Each row of the table is one of 18 crystals of space group R3m, with its lattice parameter a, phonon-limited resistivity at 300 K and basal-plane product of resistivity and mean free path as obtained from r2SCAN calculations in the unnamed plane-wave code.

| crystal | a (Å) | resistivity from phonons at 300 K (μΩ cm) | basal-plane product of resistivity and mean free path (×10⁻¹⁶ Ω m²) |
|---|---|---|---|
| VWN | 2.8222 | 43.51 | 11.1 |
| Ti2InN | 3.0600 | 34.25 | 14.9 |
| HfTiC | 3.1932 | 33.55 | 10.9 |
| ZrNbCN | 3.2081 | 32.38 | 8.0 |
| TaNbCN | 3.1444 | 29.54 | 6.8 |
| ZrTiC | 3.2175 | 29.00 | 12.0 |
| V2GeC | 2.9675 | 27.06 | 11.5 |
| Ti2GaN | 2.9846 | 23.36 | 13.2 |
| TiNbCN | 3.0812 | 22.85 | 7.2 |
| TiVMoC2 | 3.0158 | 20.26 | 14.3 |
| V2GaC | 2.8987 | 19.52 | 9.2 |
| V2AlC | 2.8824 | 19.34 | 8.3 |
| GaMo2C | 3.0242 | 18.58 | 9.0 |
| Ti2AlN | 2.9680 | 18.23 | 12.7 |
| TiTaCN | 3.0812 | 17.80 | 7.0 |
| Ta2AlC | 3.0680 | 13.65 | 10.2 |
| Hf2InC | 3.3057 | 12.48 | 16.1 |
| Ti2SiN | 2.9572 | 11.78 | 10.1 |

Knowing the phonon-limited resistivity at 300 K of a crystal in this set says little about its lattice parameter a. It should be kept in mind that some of these crystals exist only on paper, and calculations of this kind cannot show whether all of them can be made.